## Calculated change in volume per atom, density of states near the Fermi level and distance to the site's neighbours across point defects in crystals that contain lanthanum

The change in volume per atom, density of states near the Fermi level and distance to the site's neighbours of 9 point defects in crystals that contain lanthanum fill the table below. None of these numbers is measured. VASP computes them all with LDA.

```
crystal    crystal structure                      defect  change in volume (%)  DOS within 0.4 eV of the Fermi level (states/eV per atom)  mean distance to neighbours (Å)
LaSi                    Pnma                    12.5% In                  3.08                                                      0.829                             2.66
LaTi3Si4                  Pm                    6.25% Sb                  1.68                                                      0.604                             2.80
LaNdH6                  R-3m  Sr-doped, cell of 32 atoms                  1.19                                                      0.626                             2.39
BaLaAuSi3               Amm2  As-doped, cell of 24 atoms                  0.40                                                      0.497                             2.56
LaPd2Sb2              P4/nmm  Sr-doped, cell of 30 atoms                  0.27                                                      0.399                             3.54
LaSe               rock salt   P-doped, cell of 32 atoms                 -0.07                                                      0.564                             2.92
La3Si3Sb               P-6m2  Sn-doped, cell of 28 atoms                 -0.07                                                      0.525                             2.61
La3YAs4               I4/mmm  Hf-doped, cell of 32 atoms                 -1.36                                                      0.161                             2.82
LaAuSb2               P4/nmm                       25% Y                 -1.98                                                      0.293                             3.25
```

- Where the change in volume per atom is larger, the density of states near the Fermi level tends to be higher too.
- The trend does not hold for As-doped BaLaAuSi3 and P-doped LaSe. The change in volume per atom of As-doped BaLaAuSi3 (0.40 %) exceeds that of P-doped LaSe (-0.07 %), while the density of states near the Fermi level of As-doped BaLaAuSi3 (0.497 states/eV per atom) is lower than the 0.564 states/eV per atom of P-doped LaSe.
- The mean density of states near the Fermi level reaches 0.614 states/eV per atom in the 4 crystals that contain silicon and 0.409 states/eV per atom in the remaining crystals.
- No crystal here has a density of states near the Fermi level above that of LaSi with 12.5% In, 0.829 states/eV per atom, and none falls below that of Hf-doped La3YAs4, 0.161 states/eV per atom.